This table covers 10 films that contain tellurium. For each, it gives the mean nearest-neighbour distance, work function, density of states near the Fermi level and band gap, calculated with r2SCAN in the unnamed code.

| crystal | crystal structure | film | mean nearest-neighbour distance (Å) | work function (eV) | DOS within 0.2 eV of the Fermi level (states/eV per atom) | band gap (eV) |
|---|---|---|---|---|---|---|
| La4InTe3(100) | I4/mmm | 9.6 Å | 3.19 | 3.0 | 0.5 | 0.0 |
| Sc5GeTe4(100) | I4/m | 4.6 Å | 2.77 | 3.5 | 0.7 | 0.0 |
| Cd4TeS3(11-20) | R-3m | 5.8 Å | 2.71 | 5.0 | 0.4 | 0.0 |
| La2SbTe3(100) | P4/nmm | 6.6 Å | 3.13 | 4.2 | 0.5 | 0.0 |
| AuPd2Te6(10-10) | P-31m | 12.3 Å | 2.65 | 4.9 | 0.5 | 0.0 |
| Cd2TeSe(110) | – | 8 Å, Te at the surface | 2.79 | 4.8 | 0.2 | 0.0 |
| InTe(001) | – | 9 Å, In at the surface | 3.09 | 4.6 | 0.4 | 0.0 |
| BaMo3Te3(0001) | P6_3/m | 11.4 Å | 2.82 | 3.3 | 0.5 | 0.0 |
| Cu2GeTe3(010) | Imm2 | 6.3 Å | 2.51 | 4.8 | 0.3 | 0.0 |
| ThSbTe(100) | P4/nmm | 6.6 Å | 3.14 | 3.7 | 0.4 | 0.0 |

For mean nearest-neighbour distance, La4InTe3(100) stands at the top with 3.19 Å. Cu2GeTe3(010) stands at the bottom with 2.51 Å. Crystals with a larger work function tend to have a smaller mean nearest-neighbour distance. An exception is InTe(001). Its work function of 4.6 eV is larger than the 3.5 eV of Sc5GeTe4(100). Its mean nearest-neighbour distance of 3.09 Å is larger than the 2.77 Å of Sc5GeTe4(100).